The table below lists maximum atomic spin moment, change in volume per atom, gap between filled and empty levels and distance to the site's neighbours for 8 point defects in crystals that contain lithium, calculated with r2SCAN in VASP.

```
crystal   crystal structure                      defect  max. spin moment of an atom (μB)  change in volume (%)  gap between filled and empty levels (eV)  mean distance to neighbours (Å)
LiIO3                  P6_3  Sn-doped, cell of 30 atoms                             0.184                 -9.52                                     0.000                           2.0310
Li3SbS3                 R-3  Si-doped, cell of 28 atoms                             0.266                  0.39                                     1.444                           2.1505
Li3AlH6                 R-3  Hg-doped, cell of 40 atoms                             0.111                  3.79                                     0.000                           1.9170
LiTaO3                  R3c                     8.33% N                             0.557                  1.20                                     0.934                           2.1462
Li3ClO                Pm-3m   N-doped, cell of 40 atoms                             0.560                  1.83                                     0.000                           1.9864
KLiNb2O6                 C2  Zr-doped, cell of 30 atoms                             0.431                  3.28                                     1.443                           2.0829
LiAuF6                  R-3  Ni-doped, cell of 32 atoms                             0.381                 -2.84                                     0.022                           1.7697
Li3N                 P6/mmm   C-doped, cell of 32 atoms                             0.320                  2.51                                     0.135                           2.1156
```

In general, the gap between filled and empty levels is larger where the distance to the site's neighbours is larger. Against the tendency, Sn-doped LiIO3 shows a larger distance to the site's neighbours than Ni-doped LiAuF6 (2.0310 Å against 1.7697 Å) together with a smaller gap between filled and empty levels (0.000 eV against 0.022 eV).